For 14 crystals of four elements, the table gives the formation energy and minimum optical phonon frequency as calculated with r2SCAN+D3(BJ). The calculations were run in the unnamed code.

```
crystal            formation energy (eV/atom)  min. optical phonon at Γ (cm⁻¹)
GaInCu2O4 (P-3m1)                       −1.37                               43
MgZnH4O4 (C2/m)                         −1.59                              151
La2MgGeO6 (R-3)                         −3.18                               43
YSc2InN4 (I-4m2)                        −1.59                              148
WMoSe3S (Pmn2_1)                        −0.77                               24
ScSbTeSe2 (R3m)                         −0.93                               49
La2MgTiO6 (R-3)                         −3.61                              −27
AlPSe2S2 (C2)                           −0.61                               69
Bi4Te4SeS (P2/m)                        −0.35                               36
TaMoSe2S2 (P-6m2)                       −1.02                               23
Sr2ScTaO6 (C2/c)                        −3.55                              −58
SrCaSbI (P4/mmm)                        −1.54                               37
ZrSnSe2S2 (P3m1)                        −1.12                               25
PH13C16O2 (P-1)                         −0.17                               44
```

Looking at the formation energy column, PH13C16O2 comes out on top with −0.17 eV/atom and La2MgTiO6 at the bottom with −3.61 eV/atom. The values in the table do not show any clear tendency linking the minimum optical phonon frequency with the formation energy. Taken together, the 3 crystals in the table that contain magnesium have a mean formation energy of −2.79 eV/atom. For the other crystals, the mean is −1.18 eV/atom.

A frequency below zero in the phonon table is the usual way of writing an imaginary frequency, and it signals that the structure is not stable in this form. Calculations of this kind do not show whether all of these crystals can be made, and some of them exist only on paper.